We calculated the minimum direct gap and density of 10 crystals of space group C2/m. The method was LDA. The program was CP2K. The results are collected in the table below. A volume calculated with LDA is usually a bit smaller than the measured one. The density is then a bit too high. Not every crystal here has been made. Some exist only on paper, and calculations of this kind cannot tell us which ones can be.

```
crystal,minimum direct gap (eV),density (g/cm³)
SiSn,0.559,4.755
AlIn3Cu4O8,0.707,6.252
YInCu2O4,1.209,5.804
Sc2AlGaN4,1.557,5.150
Sc2AlInN4,1.791,5.638
Mg2Sn3O8,2.505,5.588
ZrTiO4,3.021,4.499
AlB2N3,3.157,2.503
AlBN2,3.208,2.621
Sc4GeO8,3.622,4.254
```

The density is highest for AlIn3Cu4O8. Its value is 6.252 g/cm³. The density is lowest for AlB2N3. Its value is 2.503 g/cm³. Now compare the minimum direct gap with the density. Crystals with a larger minimum direct gap mostly have a lower density. This is a tendency, not a strict rule. Be careful with this trend. For Sc2AlInN4, the minimum direct gap is 1.791 eV and the density is 5.638 g/cm³. For SiSn, the minimum direct gap is 0.559 eV and the density is 4.755 g/cm³. Here the larger minimum direct gap comes with a density that is higher.